Listed here are 7 crystals of space group P-6m2 together with their elastic constant C13, elastic constant C12 and mean nearest-neighbour distance, which were computed with MACE-MPA-0 using MACE.

| crystal | C13 (GPa) | C12 (GPa) | mean nearest-neighbour distance (Å) |
|---|---|---|---|
| Nb2SeS | 148.7 | 126.64 | 2.552 |
| Pt4GeSn | 129.4 | 211.87 | 2.662 |
| CuAuSn2 | 50.6 | 66.87 | 2.685 |
| ScTi6Nb | 84.7 | 143.78 | 2.874 |
| BaCdPt | 25.6 | 62.84 | 3.018 |
| AgSn3 | 47.3 | 48.98 | 3.114 |
| Tl3I2Br | 10.7 | 10.95 | 3.495 |

In general, a higher elastic constant C12 goes along with a higher elastic constant C13 in this set. Pt4GeSn and Nb2SeS go against this: Pt4GeSn has the higher elastic constant C12 of the two (211.87 GPa against 126.64 GPa), yet its elastic constant C13 is lower (129.4 GPa against 148.7 GPa). The elastic constant C12 ranges from 10.95 GPa for Tl3I2Br up to 211.87 GPa for Pt4GeSn.